The table lists electron affinity, surface energy and minimum direct gap for 10 films that contain potassium, calculated with PBE in VASP.

```
crystal         crystal structure    film  electron affinity (eV)  surface energy (J/m²)  minimum direct gap (eV)
RbKIBr(110)                P4/mmm   7.1 Å                   1.748                   0.09                    4.050
KYF4(11-20)                  R-3m  10.1 Å                   1.248                   0.38                    6.342
KScTeS(11-20)                 R3m   4.1 Å                   2.890                   0.22                    2.140
K2PtBr6(111)                Fm-3m  12.2 Å                   4.900                   0.05                    1.388
KAg3Se2(110)                 C2/m   4.2 Å                   2.637                   0.20                    2.202
KI(001)                 rock salt   7.2 Å                   1.822                   0.08                    3.972
KMgSb(100)                 P4/nmm  19.4 Å                   2.620                   0.41                    1.028
K5BrCl4(11-20)               R-3m   6.8 Å                   1.645                   0.25                    3.813
K2CdSiSe4(100)                I-4   3.8 Å                   3.556                   0.26                    1.586
KScBr4(010)                  Cmmm  21.2 Å                   4.364                   0.03                    2.393
```

The largest electron affinity in the table belongs to K2PtBr6(111), at 4.900 eV. At the other end is KYF4(11-20), with 1.248 eV. Crystals with a larger minimum direct gap mostly have a smaller electron affinity. An exception appears with KScBr4(010) (minimum direct gap 2.393 eV, electron affinity 4.364 eV) and KMgSb(100) (minimum direct gap 1.028 eV, electron affinity 2.620 eV): the crystal with the larger minimum direct gap, KScBr4(010), has the larger electron affinity.